The change in volume per atom and distance to the site's neighbours shown below were computed for 14 tungsten-doped crystals using r2SCAN in VASP.

```
crystal	crystal structure	defect	change in volume (%)	mean distance to neighbours (Å)
ReO3	ReO3 type	W-doped, cell of 32 atoms	0.365	1.8972
Ti5C2N3	C2/m	W-doped, cell of 30 atoms	0.148	2.1586
TiH2	fluorite	W-doped, cell of 48 atoms	-0.165	1.8758
Ta2O5	Pbam	W-doped, cell of 28 atoms	-0.213	1.8850
ZrHfTi2Si8	Pm	W-doped, cell of 24 atoms	-0.488	2.7151
TiTaNbC3	I4mm	W-doped, cell of 30 atoms	-0.555	2.2032
NbC	rock salt	W-doped, cell of 32 atoms	-0.566	2.2145
NbCrN	P4/nmm	W-doped, cell of 24 atoms	-0.596	2.1618
TiTaNb2C4	P4mm	W-doped, cell of 32 atoms	-0.599	2.2020
Nb4As3P	C2	W-doped, cell of 32 atoms	-0.635	2.5767
Nb2AsP	Pc	W-doped, cell of 32 atoms	-0.646	2.5539
Zr4Ru2N	Fd-3m	W-doped, cell of 28 atoms	-0.917	2.6072
NbAl5	R-3c	W-doped, cell of 36 atoms	-1.019	2.7955
HfTi2N3	P-3m1	W-doped, cell of 24 atoms	-1.281	2.2214
```

In terms of change in volume per atom, the table spans from W-doped HfTi2N3, at -1.281 %, up to W-doped ReO3, at 0.365 %. In most cases, a crystal with a larger change in volume per atom than another has a smaller distance to the site's neighbours. Among the departures from this tendency is W-doped ZrHfTi2Si8. Its change in volume per atom of -0.488 % exceeds the -0.599 % of W-doped TiTaNb2C4, whereas its distance to the site's neighbours (2.7151 Å) is larger than the 2.2020 Å found for W-doped TiTaNb2C4. The comparison of W-doped ReO3 with W-doped TiH2 gives a further case of this kind. With a change in volume per atom of 0.365 %, W-doped ReO3 lies above W-doped TiH2 at -0.165 %, and still its distance to the site's neighbours (1.8972 Å) is larger than that of W-doped TiH2 (1.8758 Å).